Table of density and volume per atom for crystals of space group P1

Calculations with PBE, performed in VASP, yield the density and volume per atom of the 8 crystals of space group P1 listed below. The mean atomic mass is determined by the formula alone and requires no calculation.

| crystal | density (g/cm³) | mean atomic mass (u) | volume per atom (Å³) |
|---|---|---|---|
| BaZrO3 | 6.05 | 55 | 15.18 |
| Ta3NbAl16 | 5.39 | 53 | 16.44 |
| PtSeS4 | 4.49 | 67 | 24.79 |
| Si2Sn | 4.14 | 58 | 23.36 |
| Be5Te2 | 4.07 | 43 | 17.50 |
| Mg2Br3 | 3.09 | 58 | 31.01 |
| Al2O | 2.63 | 23 | 14.73 |
| Be | 1.90 | 9 | 7.89 |

The volume per atom ranges from 7.89 Å³ for Be to 31.01 Å³ for Mg2Br3. Crystals with a larger volume per atom tend to have a higher mean atomic mass as well. The tendency does not hold for Be5Te2 and BaZrO3. With a volume per atom of 17.50 Å³, Be5Te2 exceeds BaZrO3 (15.18 Å³), but the mean atomic mass of Be5Te2, 43 u, is lower than that of BaZrO3, 55 u.